**Sheets that contain bismuth and their calculated mean nearest-neighbour distance, layer spacing and electron affinity**

The table lists the mean nearest-neighbour distance, layer spacing and electron affinity of 8 sheets that contain bismuth, as calculated with r2SCAN+rVV10 in the unnamed code.

```
crystal     mean nearest-neighbour distance (Å)  layer spacing (Å)  electron affinity (eV)
LiBiBr2Cl2                                2.665               4.99                   3.828
AgBiP2Se6                                 2.328               6.75                   3.966
Bi4Sb2Te8S                                3.022              10.41                   4.497
Bi2Te3                                    3.096              10.50                   4.408
GeSnBi4Te8                                3.039              14.08                   4.263
SnBiSbTe4                                 3.074              14.11                   4.305
GeBi2Te4                                  3.012              14.27                   4.148
PbBi2Te4                                  3.127              14.29                   4.338
```

Among the crystals listed, Bi4Sb2Te8S has the largest electron affinity, at 4.497 eV, and LiBiBr2Cl2 the smallest, at 3.828 eV. Crystals with a larger electron affinity tend to have a larger mean nearest-neighbour distance as well. An exception is formed by Bi4Sb2Te8S and SnBiSbTe4: the electron affinity of Bi4Sb2Te8S (4.497 eV) is larger than that of SnBiSbTe4 (4.305 eV), yet its mean nearest-neighbour distance (3.022 Å) is smaller than that of SnBiSbTe4 (3.074 Å).